**Computed band gaps for crystals of space group Pm that contain oxygen**

Calculations with PBE in SIESTA 5.4.2 gave the band gaps of 6 crystals of space group Pm that contain oxygen, which are listed in the table. The mean atomic mass in the table was not a calculated result but followed from the formula.

```
crystal     band gap (eV)  mean atomic mass (u)
CsLiH2O2            3.026                 28.98
ZrHfNb2O8           0.000                 48.63
Zr2HfTiO8           2.318                 44.73
InFeH2O4            0.573                 29.58
MnCrSO              0.000                 38.75
Ta2NbBiO10          0.000                 58.84
```

Where the mean atomic mass was higher, the band gap was usually smaller. Zr2HfTiO8 (mean atomic mass 44.73 u, band gap 2.318 eV) and InFeH2O4 (mean atomic mass 29.58 u, band gap 0.573 eV) did not fit: the crystal with the higher mean atomic mass had the larger band gap. As is usual for PBE, the calculated band gaps were likely smaller than measured ones. Some of the crystals here exist only on paper, and the calculations did not indicate which of them can be made.